Results: effective electron mass and band gap for crystals of space group Cm that contain oxygen

I used the unnamed code with PBEsol to calculate the effective electron mass and band gap of the 8 crystals of space group Cm that contain oxygen in this table.

<table>
<tr><th>crystal</th><th>electron mass (mₑ)</th><th>band gap (eV)</th></tr>
<tr><td>CuCNO</td><td>1.4</td><td>2.2</td></tr>
<tr><td>LuYO3</td><td>1.1</td><td>3.8</td></tr>
<tr><td>Sc2SiSnO7</td><td>0.6</td><td>4.0</td></tr>
<tr><td>NbAl2SbO8</td><td>0.6</td><td>2.9</td></tr>
<tr><td>NbGa2SbO8</td><td>0.4</td><td>2.5</td></tr>
<tr><td>NbIn2SbO8</td><td>0.4</td><td>1.9</td></tr>
<tr><td>HfGe5N4O6</td><td>0.3</td><td>1.4</td></tr>
<tr><td>MgZn4O5</td><td>0.2</td><td>1.0</td></tr>
</table>

On the whole, the effective electron mass is larger where the band gap is larger. Sc2SiSnO7 and CuCNO go against this. Sc2SiSnO7 has the larger band gap of the two, 4.0 eV compared with 2.2 eV, but its effective electron mass, 0.6 mₑ, is smaller than the 1.4 mₑ of CuCNO.

The band gaps are PBEsol values, and these are usually smaller than measured ones.